We calculated the formation energy and mean nearest-neighbour distance of 13 crystals that contain ruthenium with MACE-MPA-0, using MACE, and collected the results in this table. Unlike the other columns, the mean atomic mass is simply worked out from each formula.

<table>
<tr><th>crystal</th><th>structure</th><th>mean atomic mass (u)</th><th>formation energy (eV/atom)</th><th>mean nearest-neighbour distance (Å)</th></tr>
<tr><td>NiRu2</td><td>fluorite</td><td>86.94</td><td>0.72</td><td>2.43</td></tr>
<tr><td>FeRu7</td><td>Fm-3m</td><td>95.42</td><td>0.15</td><td>2.69</td></tr>
<tr><td>Ru3Mo2</td><td>P-3m1</td><td>99.02</td><td>0.15</td><td>2.69</td></tr>
<tr><td>RuW3</td><td>Pm-3n</td><td>163.15</td><td>0.07</td><td>2.54</td></tr>
<tr><td>IrRu7</td><td>P-6m2</td><td>112.46</td><td>-0.01</td><td>2.66</td></tr>
<tr><td>IrRu</td><td>P-3m1</td><td>146.64</td><td>-0.01</td><td>2.66</td></tr>
<tr><td>CoRuB2</td><td>P2_1/m</td><td>45.41</td><td>-0.24</td><td>2.04</td></tr>
<tr><td>SrTiRu2Si2</td><td>P4mm</td><td>65.63</td><td>-0.49</td><td>2.58</td></tr>
<tr><td>Al3NiRu2</td><td>P-3m1</td><td>56.96</td><td>-0.69</td><td>2.55</td></tr>
<tr><td>LaGdRu4Si4</td><td>Cmmm</td><td>81.28</td><td>-0.90</td><td>2.56</td></tr>
<tr><td>SrRu2PbO6</td><td>I-42m</td><td>59.30</td><td>-1.49</td><td>2.13</td></tr>
<tr><td>SrCaRu2O6</td><td>P4/nbm</td><td>42.58</td><td>-1.91</td><td>2.09</td></tr>
<tr><td>Sc2AlRuO6</td><td>P4/mmm</td><td>31.40</td><td>-2.25</td><td>1.98</td></tr>
</table>

In most cases, the crystals with a higher mean atomic mass also show a higher formation energy. IrRu doesn't follow this tendency: its mean atomic mass is higher than that of NiRu2 (146.64 u against 86.94 u), yet its formation energy is lower (-0.01 eV/atom against 0.72 eV/atom).

The 3 crystals that contain oxygen have a mean formation energy of -1.88 eV/atom, the others one of -0.12 eV/atom. NiRu2 comes out on top for formation energy with 0.72 eV/atom, while Sc2AlRuO6 sits at the bottom with -2.25 eV/atom.